Calculations with LAK in VASP 6.6.1 gave the band gaps of 8 crystals of space group Fm-3m that contain chlorine. The table below shows the results. All structures were first relaxed with PBE. The values were then calculated on these structures. The mean atomic mass was not computed in the calculations. It is derived from the formula.

| crystal | band gap (eV) | mean atomic mass (u) |
|---|---|---|
| VMoCl2F6 | 0.00 | 33 |
| VWCl2F6 | 0.33 | 42 |
| Cs2TiCl6 | 2.73 | 58 |
| TiVCl2F6 | 0.00 | 28 |
| VCrCl2F6 | 0.00 | 29 |
| Na2TiCl6 | 2.49 | 34 |
| K2TiCl6 | 2.59 | 38 |
| Rb2TiCl6 | 2.65 | 48 |

- Most crystals with a larger band gap also show a higher mean atomic mass.
- Na2TiCl6 goes against this tendency when set beside VWCl2F6. Its band gap is larger (2.49 eV against 0.33 eV). Its mean atomic mass is lower (34 u against 42 u).
- The 4 crystals that contain vanadium have a mean band gap of 0.08 eV. The others have a mean of 2.62 eV.